## Crystals of space group Pmmm and their calculated mean nearest-neighbour distance and density

The following table contains mean nearest-neighbour distance and density for 10 crystals of space group Pmmm. The values were calculated with the unnamed code at the PBEsol level.

| crystal | mean nearest-neighbour distance (Å) | density (g/cm³) |
|---|---|---|
| Fe2Co3Ni2Pt | 2.47 | 11.1 |
| BaZrHfPbO6 | 2.24 | 8.3 |
| Sn2Pb2Te3Se | 3.11 | 7.4 |
| Ge2Pb2Te3Se | 3.02 | 7.4 |
| ZnCu3O4 | 2.08 | 7.2 |
| Ba2SmCu3O7 | 2.07 | 7.1 |
| Zr3HfSe8 | 2.75 | 6.7 |
| Ba2ScCu3O7 | 2.04 | 6.4 |
| Ti4CN3 | 2.10 | 5.4 |
| Al5Ag | 2.83 | 4.1 |

Of all entries, the density is highest for Fe2Co3Ni2Pt (11.1 g/cm³) and lowest for Al5Ag (4.1 g/cm³). Within this set of crystals, the mean nearest-neighbour distance shows no evident dependence on the density.